The following 10 crystals of space group P-6m2 were calculated with PET-OMat-S in UPET 0.3.1, and the table reports their transverse speed of sound and elastic constant C11.

| crystal | transverse speed of sound (km/s) | C11 (GPa) |
|---|---|---|
| TaNb3N4 | 4.243 | 556 |
| Hf2Nb3N5 | 4.193 | 514 |
| Ti4AlPbC2 | 3.817 | 261 |
| TiNi6Si4 | 3.320 | 267 |
| Ta2Nb3C5 | 3.147 | 433 |
| ZrTi6CrC4 | 2.955 | 247 |
| Zn3Ge3B2C2 | 2.647 | 198 |
| Al2CuAg | 2.367 | 133 |
| LaZnAg | 1.527 | 95 |
| Sc2TlBi3 | 0.742 | 41 |

The elastic constants C11 and transverse speeds of sound broadly follow each other: where the elastic constant C11 is higher, the transverse speed of sound is mostly higher too. One departure concerns Ta2Nb3C5 and Ti4AlPbC2. The elastic constant C11 is 433 GPa for Ta2Nb3C5 and 261 GPa for Ti4AlPbC2, while the transverse speed of sound is 3.147 km/s and 3.817 km/s respectively, so the transverse speed of sound of Ta2Nb3C5 is lower despite the higher elastic constant C11.